Point defects in crystals that contain cobalt compared by outward shift of the neighbours and maximum atomic spin moment

Using the unnamed code with PBEsol, outward shift of the neighbours and maximum atomic spin moment were calculated for 21 point defects in crystals that contain cobalt. The table gives the results.

\begin{tabular}{lrrrr}
\hline
crystal & crystal structure & defect & mean outward shift of neighbours (Å) & max. spin moment of an atom (μB) \\
\hline
Al2CoAg & P4/mmm & Co vacancy, cell of 31 atoms & -0.1 & 0.47 \\
CoNiSi2 & Pmn2\_1 & Ni-on-Si antisite (site 1 of 2), −1.5\% biaxial strain in the (100) plane, cell of 32 atoms & 0.0 & 0.49 \\
CoAgO2 & P6\_3/mmc & Co vacancy, cell of 31 atoms & 0.1 & 0.53 \\
Co2AuSn & Pmmm & Co vacancy (site 1 of 2), +1\% biaxial strain in the (100) plane, cell of 31 atoms & 0.0 & 0.88 \\
Hf3NbCo8 & R3m & Co-on-Hf antisite (next to 12 Co, 3 Hf and 1 Nb), cell of 36 atoms & -0.1 & 1.01 \\
TaCo3 & Cu3Au type & Ta vacancy, cell of 31 atoms & -0.1 & 1.06 \\
NbCo4Pt & F-43m & Pt vacancy, cell of 23 atoms & 0.0 & 1.24 \\
Co3Ir & P-6m2 & Co vacancy (next to 9 Co and 3 Ir), cell of 35 atoms & 0.0 & 1.78 \\
Co5Pd & Cm & Pd-on-Co antisite (site 2 of 5), cell of 36 atoms & 0.0 & 1.80 \\
CoRu2Sn & Heusler & Co-on-Sn antisite, cell of 32 atoms & -0.1 & 1.81 \\
CoNiPd & P3m1 & Ni vacancy, cell of 26 atoms & 0.0 & 1.94 \\
CoRh & WC type & Rh vacancy, +2\% biaxial strain in the (0001) plane, cell of 35 atoms & 0.0 & 1.94 \\
Co3O4 & Fd-3m & O vacancy, cell of 27 atoms & -0.1 & 2.03 \\
MgCoO2 & Pc & O vacancy (next to 3 Co and 1 Mg), cell of 31 atoms & -0.2 & 2.13 \\
MgCoGeO4 & Imma & Mg-on-Co antisite, cell of 28 atoms & 0.0 & 2.31 \\
FeCo8Ni3 & P-31m & Co-on-Ni antisite (site 2 of 2), cell of 36 atoms & 0.0 & 2.45 \\
CrCoS2Br2 & – & Co vacancy, sheet, cell of 35 atoms & 0.1 & 2.50 \\
FeCo & P2\_1/m & Fe-on-Co antisite, cell of 32 atoms & 0.0 & 2.56 \\
Fe6Co3Ni2Pd & Cmmm & Co vacancy (next to 8 Fe, 3 Ni and 1 Pd), cell of 23 atoms & 0.0 & 2.68 \\
Fe6CoPt & R-3m & Pt vacancy, cell of 31 atoms & -0.1 & 2.77 \\
Fe4Co3Pd & Im-3m & Co vacancy, cell of 31 atoms & -0.1 & 2.85 \\
\hline
\end{tabular}

No clear relation between maximum atomic spin moment and outward shift of the neighbours shows up in this table. Splitting the table, the 5 crystals that contain iron give a mean maximum atomic spin moment of 2.66 μB, and the remaining ones 1.49 μB.